Crystals of three elements: calculated minimum direct gaps

In the table, calculated values of the minimum direct gaps are given for 19 crystals of three elements. The calculations were performed with VASP at the revTPSS level. Prior to these calculations, the structures were relaxed with PBEsol. The column for the mean atomic mass is given by the formula and does not depend on the calculations.

\begin{tabular}{lrrr}
\hline
crystal & structure & minimum direct gap (eV) & mean atomic mass (u) \\
\hline
NaSi2N3 & Cmc2\_1 & 4.40 & 20 \\
ScAlO3 & R32 & 4.74 & 24 \\
Al3GaO6 & R3 & 5.05 & 25 \\
Si2GeO6 & C222 & 4.96 & 25 \\
ScAlN2 & P-4m2 & 2.89 & 25 \\
CaCrO4 & I4\_1/amd & 2.33 & 26 \\
CaTiO3 & I4/mcm & 2.49 & 27 \\
SnSiO4 & Ima2 & 2.76 & 35 \\
Ge2N2O & Cmc2\_1 & 2.96 & 38 \\
TaVO5 & I4mm & 0.23 & 45 \\
AlIn3O6 & Cm & 1.80 & 47 \\
ScInN2 & C2/m & 1.41 & 47 \\
ZrHfO4 & P4/mmm & 3.47 & 56 \\
La2NCl3 & Ibam & 3.44 & 66 \\
Cs2TeCl6 & Fm-3m & 2.93 & 67 \\
Ga5SbAs4 & Cm & 0.29 & 77 \\
CdHgS2 & R3m & 0.31 & 94 \\
In2TeS & Pmn2\_1 & 1.20 & 97 \\
AlIn3Sb4 & Pmm2 & 0.38 & 107 \\
\hline
\end{tabular}

The largest minimum direct gap in the table is found for Al3GaO6 (5.05 eV), and the smallest for TaVO5 (0.23 eV). The mean atomic mass and the minimum direct gap are found to change in opposite directions in most cases. A departure from this tendency is seen for ZrHfO4 and CaCrO4. Although the mean atomic mass of ZrHfO4 (56 u) is higher than that of CaCrO4 (26 u), its minimum direct gap is larger, at 3.47 eV against 2.33 eV.